We calculated the density of states near the Fermi level and work function of 10 films with (001) faces that contain silicon with LDA, using GPAW 26.7.0. The values are collected below. The geometries used here were relaxed with PBEsol in a separate step.

| crystal | crystal structure | film | DOS within 0.2 eV of the Fermi level (states/eV per atom) | work function (eV) |
|---|---|---|---|---|
| HfSi(001) | – | 8 Å, Hf at the surface | 0.81 | 4.264 |
| TiSi2(001) | Fddd | 8.5 Å | 0.74 | 3.939 |
| Ti4Si3C(001) | – | 10 Å, C at the surface | 0.74 | 3.448 |
| Ta2NbSi6(001) | C222 | 19.7 Å | 0.57 | 4.421 |
| Ba3Pt2Si3Ge(001) | – | 10 Å, Ge at the surface | 0.50 | 3.367 |
| Co3RuSi4(001) | – | 9 Å, Ru at the surface | 0.50 | 4.693 |
| CoRuSi2(001) | P2_1 | 9.1 Å | 0.48 | 4.768 |
| Ba3AgPt2Si3(001) | – | 10 Å, Ag at the surface | 0.46 | 3.214 |
| Nb3W3Si8As4(001) | – | 12 Å, As at the surface | 0.46 | 4.963 |
| CaSi(001) | Cmcm | 13.5 Å | 0.25 | 3.458 |

Across the table the density of states near the Fermi level ranges from 0.25 states/eV per atom for CaSi(001) to 0.81 states/eV per atom for HfSi(001). In this set, the density of states near the Fermi level does not follow the work function in any clear way. With a work function of 3.448 eV for Ti4Si3C(001) and 3.458 eV for CaSi(001), the two are close in work function, yet their densities of states near the Fermi level differ clearly: 0.74 states/eV per atom against 0.25 states/eV per atom.